For this table I ran VASP with B3PW91 on 6 crystals that contain fluorine and took their minimum direct gaps from the output. I should mention that the geometries were relaxed beforehand with r2SCAN. The column with the mean atomic mass is taken from the formula, not from the calculations.

| crystal | structure | mean atomic mass (u) | minimum direct gap (eV) |
|---|---|---|---|
| CaF2 | Pnma | 26.02 | 10.206 |
| CaF2 | fluorite | 26.02 | 9.985 |
| CaF2 | Pnnm | 26.02 | 9.306 |
| CaF2 | rutile | 26.02 | 9.304 |
| Ca3PbF8 | Pm-3m | 39.95 | 7.471 |
| BaTiF6 | R-3m | 37.40 | 6.971 |

I get the largest minimum direct gap for CaF2 (Pnma) (10.206 eV) and the smallest minimum direct gap for BaTiF6 (6.971 eV). There is a loose tendency for crystals with a larger minimum direct gap to have a lower mean atomic mass. One case that goes against this is Ca3PbF8 and BaTiF6: Ca3PbF8 has the larger minimum direct gap of the two (7.471 eV against 6.971 eV), yet its mean atomic mass of 39.95 u is higher than the 37.40 u of BaTiF6.